## Band gaps of crystals with the half-Heusler structure

For 7 crystals with the half-Heusler structure we have calculated the band gaps with LDA (VWN), and the runs were done in FLEUR. The results are tabulated below. The crystal structures had been relaxed beforehand with r2SCAN. The mean atomic mass is not a calculated result. It follows directly from the formula.

| crystal | mean atomic mass (u) | band gap (eV) |
|---|---|---|
| SrHF | 36 | 4.21 |
| TaFeSb | 120 | 0.82 |
| NbFeSb | 90 | 0.51 |
| VFeSb | 76 | 0.28 |
| InNiBi | 127 | 0.00 |
| InAuSn | 144 | 0.00 |
| LiAuSb | 109 | 0.00 |

Where the band gap is larger, the mean atomic mass is mostly lower, though not in every case. Compare TaFeSb and VFeSb. Although TaFeSb has the larger band gap (0.82 eV, with 0.28 eV for VFeSb), its mean atomic mass is higher, at 120 u against 76 u. With just one element replaced by the next in its group, the band gap goes up step by step: VFeSb 0.28 eV, NbFeSb 0.51 eV, TaFeSb 0.82 eV.